# Calculated density and volume per atom of crystals that contain germanium

We report the density and volume per atom of 12 crystals that contain germanium, calculated at the PET-OMAD-S level with UPET. Unlike the other columns, the mean atomic mass comes from the formula alone.

| crystal | density (g/cm³) | volume per atom (Å³) | mean atomic mass (u) |
|---|---|---|---|
| PtRuSiGe (P2_1) | 11.9 | 13.8 | 99.2 |
| Pd5IrSi2Ge (Amm2) | 11.0 | 14.3 | 94.8 |
| Pt2Ru2Si3Ge (Pm) | 10.9 | 14.3 | 93.6 |
| Pd2Ge (P-62m) | 10.8 | 14.7 | 95.2 |
| W2MoSi4Ge2 (C2) | 9.6 | 13.8 | 80.1 |
| GeSnPb3C3 (Cm) | 8.6 | 20.5 | 106.1 |
| Ti5Ge3 (P6_3/mcm) | 6.1 | 15.7 | 57.2 |
| GeAs2Te2S2 (I-4m2) | 5.4 | 24.0 | 77.4 |
| SiGeSn2 (P-4m2) | 5.1 | 27.7 | 84.5 |
| HfGeSn2P4 (Cm) | 5.0 | 25.5 | 76.6 |
| GeSnPCl (R3m) | 4.7 | 22.7 | 64.4 |
| GeS (Pnma) | 4.4 | 19.7 | 52.3 |

A mean volume per atom of 24.1 Å³ is found for the 4 crystals that contain tin. The remaining crystals average 16.3 Å³. Crystals with a larger volume per atom tend to have a lower density. An exception is GeAs2Te2S2, whose volume per atom of 24.0 Å³ exceeds that of GeS (19.7 Å³), yet whose density (5.4 g/cm³) is higher than that of GeS (4.4 g/cm³). GeAs2Te2S2 is denser than GeS despite its larger volume per atom because its atoms are heavier on average, 77.4 u against 52.3 u. Density is mean atomic mass divided by volume per atom, so the heavier atoms account for the difference. The trend is also broken by Pd5IrSi2Ge, whose volume per atom (14.3 Å³) is larger than that of W2MoSi4Ge2 (13.8 Å³) but whose density (11.0 g/cm³) is higher than the 9.6 g/cm³ found for W2MoSi4Ge2. Although Pd5IrSi2Ge has the larger volume per atom, it is the denser of the two. The reason is its higher mean atomic mass, 94.8 u against 80.1 u for W2MoSi4Ge2, since density equals mean atomic mass over volume per atom.